# Transverse speed of sound and density in a set of crystals of space group P3m1 that contain sulfur

Here we look at 10 crystals of space group P3m1 that contain sulfur. Their transverse speed of sound and density were calculated with PET-OMat-S, using UPET 0.3.1, and are given in the table.

| crystal | transverse speed of sound (km/s) | density (g/cm³) |
|---|---|---|
| Cd4TeSeS2 | 1.716 | 5.1 |
| CdHg4S5 | 1.556 | 6.7 |
| Zn3HgSeS3 | 2.162 | 5.2 |
| Cd3SeS2 | 1.860 | 4.9 |
| MgZn5Se2S4 | 2.619 | 4.0 |
| ZnCdHgS3 | 1.942 | 5.4 |
| Mn2Cd4Se3S3 | 1.813 | 4.6 |
| Zn2BeSe2S | 2.668 | 4.5 |
| Hg3TeS2 | 1.305 | 7.3 |
| Cd2HgSeS2 | 1.710 | 5.7 |

The density ranges from 4.0 g/cm³ for MgZn5Se2S4 up to 7.3 g/cm³ for Hg3TeS2. In general, the transverse speed of sound goes down as the density goes up, although not in every case. This does not hold for Zn3HgSeS3 and Mn2Cd4Se3S3, though: the density of Zn3HgSeS3 is higher (5.2 g/cm³ compared with 4.6 g/cm³), yet its transverse speed of sound is higher than that of Mn2Cd4Se3S3 (2.162 km/s compared with 1.813 km/s). ZnCdHgS3 compared with Cd4TeSeS2 does not follow the tendency either. With 5.4 g/cm³ against 5.1 g/cm³, ZnCdHgS3 has the higher density, yet ZnCdHgS3 has a transverse speed of sound of 1.942 km/s, which is higher than the 1.716 km/s we got for Cd4TeSeS2.